Calculations with PBE+D3(BJ), performed in VASP 6.6.1, provide the distance to the site's neighbours, maximum atomic spin moment, change in volume per atom and maximum gap near the Fermi level of the 18 point defects in crystals that contain bromine shown below.

<table>
<tr><th>crystal</th><th>crystal structure</th><th>defect</th><th>mean distance to neighbours (Å)</th><th>max. spin moment of an atom (μB)</th><th>change in volume (%)</th><th>max. gap near the Fermi level (eV)</th></tr>
<tr><td>TiBr4</td><td>C2/c</td><td>12.5% S</td><td>2.19</td><td>0.279</td><td>-2.21</td><td>0.503</td></tr>
<tr><td>CdHgBr4</td><td>P-4m2</td><td>S-doped, +0.75% biaxial strain in the (001) plane, cell of 24 atoms</td><td>2.45</td><td>0.450</td><td>-1.97</td><td>1.283</td></tr>
<tr><td>CdHgI2Br2</td><td>P-4m2</td><td>S-doped, cell of 24 atoms</td><td>2.49</td><td>0.440</td><td>-2.41</td><td>0.928</td></tr>
<tr><td>PdBr2</td><td>C2/c</td><td>4.17% Te</td><td>2.52</td><td>0.310</td><td>-0.10</td><td>0.202</td></tr>
<tr><td>NbSeSBr2</td><td>C2/m</td><td>Sb-doped, cell of 30 atoms</td><td>2.53</td><td>0.315</td><td>1.75</td><td>0.383</td></tr>
<tr><td>BiSbBr6</td><td>R3</td><td>Si-doped, cell of 32 atoms</td><td>2.58</td><td>0.251</td><td>-2.46</td><td>1.140</td></tr>
<tr><td>BeBr2</td><td>Ibam</td><td>Ag-doped, cell of 30 atoms</td><td>2.61</td><td>0.250</td><td>3.52</td><td>4.054</td></tr>
<tr><td>NiBr2</td><td>R-3m</td><td>25% In</td><td>2.68</td><td>1.253</td><td>6.27</td><td>0.783</td></tr>
<tr><td>AuBr</td><td>P4_2/ncm</td><td>Zn-doped, cell of 32 atoms</td><td>2.71</td><td>0.191</td><td>-0.14</td><td>0.646</td></tr>
<tr><td>HgIBr</td><td>P-4m2</td><td>12.5% Te</td><td>2.71</td><td>0.363</td><td>-0.13</td><td>0.416</td></tr>
<tr><td>Sb4S4I3Br</td><td>Pm</td><td>As-doped, cell of 24 atoms</td><td>2.74</td><td>0.157</td><td>0.73</td><td>0.931</td></tr>
<tr><td>BiSBr</td><td>Pnma</td><td>Sn-doped, cell of 24 atoms</td><td>2.75</td><td>0.251</td><td>-0.09</td><td>1.168</td></tr>
<tr><td>MgCdI2Br2</td><td>Pmm2</td><td>12.5% Te</td><td>2.76</td><td>0.423</td><td>0.67</td><td>1.558</td></tr>
<tr><td>SnPb2I4Br2</td><td>P3m1</td><td>S-doped, cell of 36 atoms</td><td>2.78</td><td>0.218</td><td>-1.52</td><td>1.967</td></tr>
<tr><td>SbBr3</td><td>R-3</td><td>Sn-doped, cell of 32 atoms</td><td>2.81</td><td>0.264</td><td>-0.50</td><td>1.529</td></tr>
<tr><td>Bi4I3Br</td><td>Cm</td><td>Si-doped, cell of 24 atoms</td><td>2.85</td><td>0.163</td><td>-2.07</td><td>0.237</td></tr>
<tr><td>SbSBr</td><td>Pnma</td><td>Te-doped, cell of 24 atoms</td><td>3.00</td><td>0.332</td><td>0.17</td><td>0.921</td></tr>
<tr><td>BiBr3</td><td>P-31m</td><td>8.33% Te</td><td>3.04</td><td>0.437</td><td>-0.57</td><td>1.158</td></tr>
</table>

At 1.253 μB, NiBr2 with 25% In has the largest maximum atomic spin moment in the table, and As-doped Sb4S4I3Br, at 0.157 μB, has the smallest. A trend linking the maximum atomic spin moment to the distance to the site's neighbours cannot be discerned among these values. The distance to the site's neighbours of S-doped CdHgI2Br2 is 2.49 Å, that of BiBr3 with 8.33% Te is 3.04 Å, even though their maximum atomic spin moment is nearly identical (0.440 μB and 0.437 μB).